The table below lists the elastic constant C44, maximum zone-centre phonon frequency without LO shift, elastic constant C33 and Young's modulus of 8 crystals of space group P-3m1 that contain selenium, all calculated with rVV10 in the unnamed code.

| crystal | C44 (GPa) | max. phonon at Γ, no LO shift (cm⁻¹) | C33 (GPa) | Young's modulus (GPa) |
|---|---|---|---|---|
| Sc2Ge2Se5 | 15 | 263.8 | 61 | 57.7 |
| NbTeSe | 13 | 277.1 | 45 | 55.5 |
| Zr2Te3Se | 13 | 218.6 | 41 | 46.6 |
| ReTeSe | 13 | 231.7 | 56 | 31.8 |
| Al2Cd2Se5 | 12 | 433.6 | 57 | 45.9 |
| Zn2Al2Se5 | 12 | 439.9 | 61 | 51.8 |
| PtSn3Se8 | 10 | 228.8 | 34 | 46.9 |
| TaWSe4 | 10 | 278.9 | 58 | 68.7 |

There is a general tendency for the maximum zone-centre phonon frequency without LO shift to be higher in crystals whose elastic constant C33 is higher. The tendency does not hold for every pair. Sc2Ge2Se5 has the higher elastic constant C33 (61 GPa against 57 GPa for Al2Cd2Se5), yet its maximum zone-centre phonon frequency without LO shift of 263.8 cm⁻¹ is lower than that of Al2Cd2Se5, at 433.6 cm⁻¹.